We calculated the volume per atom and formation energy of 8 crystals of space group P4/mbm with PBE+U as implemented in VASP 6.6.1, and the table that follows reports the values obtained. Unlike the other columns, the mean atomic mass was not calculated but derived from the formula of each crystal.

```
crystal    volume per atom (Å³)  mean atomic mass (u)  formation energy (eV/atom)
Cs2KCoF5                  23.13                  51.0                       -2.65
RbK2CoF5                  18.69                  35.3                       -2.72
Eu2TlNi2                  23.24                 125.1                       -0.13
BaGd2PtO5                 14.78                  80.8                       -3.02
BaGd2MnO5                 14.87                  65.2                       -3.13
RbCrF4                    16.01                  35.6                       -3.10
CsK2NiF5                  19.17                  40.5                       -2.63
Gd2Si2Sn                  22.82                  97.9                       -0.64
```

The formation energy and the volume per atom broadly rise together: crystals whose formation energy is higher usually also have a larger volume per atom. One pair that departs from this trend is BaGd2PtO5 and BaGd2MnO5. Although the formation energy of BaGd2PtO5 is higher (-3.02 eV/atom compared with -3.13 eV/atom), its volume per atom of 14.78 Å³ is smaller than the 14.87 Å³ found for BaGd2MnO5. At the upper end of the volume per atom values stands Eu2TlNi2 with 23.24 Å³, and at the lower end stands BaGd2PtO5 with 14.78 Å³.